Exercise: comparing change in volume per atom and distance to the site's neighbours across tantalum-doped crystals

Here are 16 tantalum-doped crystals together with their change in volume per atom and distance to the site's neighbours. These values are calculated, not measured: the method is MACE-MPA-0+D3(BJ), and the program is MACE.

<table>
<tr><th>crystal</th><th>crystal structure</th><th>defect</th><th>change in volume (%)</th><th>mean distance to neighbours (Å)</th></tr>
<tr><td>ZrHf3O8</td><td>P-4m2</td><td>Ta-doped, cell of 48 atoms</td><td>−0.173</td><td>1.9332</td></tr>
<tr><td>Ba2HfO4</td><td>I4/mmm</td><td>Ta-doped, cell of 35 atoms</td><td>0.433</td><td>2.0237</td></tr>
<tr><td>SnS2</td><td>CdI2 type</td><td>Ta-doped, cell of 27 atoms</td><td>−0.711</td><td>2.4767</td></tr>
<tr><td>KNbO3</td><td>R3m</td><td>Ta-doped, cell of 35 atoms</td><td>−0.584</td><td>1.9251</td></tr>
<tr><td>W2TeSe3</td><td>P3m1</td><td>Ta-doped, cell of 24 atoms</td><td>0.908</td><td>2.5830</td></tr>
<tr><td>WMoSeS3</td><td>P3m1</td><td>Ta-doped, cell of 36 atoms</td><td>0.276</td><td>2.5028</td></tr>
<tr><td>W4Te3S5</td><td>Cm</td><td>Ta-doped, cell of 24 atoms</td><td>0.610</td><td>2.5035</td></tr>
<tr><td>W4Se5S3</td><td>P3m1</td><td>Ta-doped, cell of 36 atoms</td><td>−0.078</td><td>2.5596</td></tr>
<tr><td>InP</td><td>wurtzite</td><td>Ta-doped, cell of 36 atoms</td><td>−0.776</td><td>2.4217</td></tr>
<tr><td>Mo4Te3S5</td><td>P3m1</td><td>Ta-doped, cell of 48 atoms</td><td>0.058</td><td>2.7471</td></tr>
<tr><td>ZrHf2Se6</td><td>P-3m1</td><td>Ta-doped, cell of 36 atoms</td><td>−1.212</td><td>2.6115</td></tr>
<tr><td>Ti2Sn2SeS7</td><td>P3m1</td><td>Ta-doped, cell of 36 atoms</td><td>−0.103</td><td>2.4647</td></tr>
<tr><td>ZrHfO4</td><td>Pmmn</td><td>Ta-doped, cell of 48 atoms</td><td>−0.443</td><td>1.9564</td></tr>
<tr><td>MgZnW2O8</td><td>P2</td><td>Ta-doped, cell of 24 atoms</td><td>0.339</td><td>2.0247</td></tr>
<tr><td>WMo3S8</td><td>Pmm2</td><td>Ta-doped, cell of 24 atoms</td><td>0.166</td><td>2.4365</td></tr>
<tr><td>MoN2</td><td>P6_3/mmc</td><td>Ta-doped, cell of 24 atoms</td><td>0.329</td><td>2.1786</td></tr>
</table>

Comparing distance to the site's neighbours with change in volume per atom, we find no clear relation between the two in this table.